Using RPBE in Quantum ESPRESSO 7.5, we calculated the density and band gap of 9 crystals that contain boron, which the table below summarizes. No calculation enters the mean atomic mass, which is fixed by the chemical formula.

```
crystal           density (g/cm³)  mean atomic mass (u)  band gap (eV)
BN (wurtzite)                3.43                  12.4            5.4
B4PN3 (P-43m)                3.24                  14.5            1.8
AlBN2 (P3m1)                 3.23                  16.5            4.3
AlBN2 (P-4m2)                3.32                  16.5            3.2
B2PN (R3m)                   3.10                  16.7            0.5
FeB4 (Pnnm)                  4.54                  19.8            0.0
AlInB2N4 (P3m1)              4.76                  27.4            0.9
Al2InBN4 (P-42m)             4.62                  29.5            1.9
NiB (NiAs type)              6.59                  34.8            0.0
```

Crystals with a larger band gap tend to have a lower mean atomic mass. Compared with B2PN, Al2InBN4 has a larger band gap (1.9 eV against 0.5 eV) but a higher mean atomic mass (29.5 u against 16.7 u), contrary to the trend.